For 11 crystals that contain aluminium, minimum direct gaps were calculated with MS2, using GPAW. The results are tabulated below. Structures were relaxed beforehand with PBE. The mean atomic mass column comes from the chemical formula, not from the calculations.

```
crystal       structure  mean atomic mass (u)  minimum direct gap (eV)
AlGa2InAs4           Cm                  72.6                    0.397
Al2GaSb2As         P3m1                  73.7                    0.549
AlInAs2           P-4m2                  72.9                    0.961
AlCo4CuSe8        F-43m                  68.4                    1.217
AlGa3P4              Cm                  45.0                    1.879
AlGa2P3              R3                  43.2                    1.988
GaAlN2           P4/mmm                  31.2                    2.183
AlAs           wurtzite                  51.0                    2.227
AlAs        zinc blende                  51.0                    2.530
AlN            wurtzite                  20.5                    4.410
YAlO3              R-3c                  32.8                    5.488
```

At the top of the minimum direct gap range is YAlO3 with 5.488 eV. At the bottom is AlGa2InAs4 with 0.397 eV. The table shows mean atomic mass falling as minimum direct gap rises. Crystals with a larger minimum direct gap mostly have a lower mean atomic mass.

An exception: AlAs (zinc blende) has a larger minimum direct gap than AlGa2P3 (2.530 eV, 1.988 eV), while its mean atomic mass of 51.0 u is higher than the 43.2 u of AlGa2P3. Averaged over the 5 crystals that contain arsenic, minimum direct gap is 1.333 eV. Over the remaining crystals it is 2.861 eV.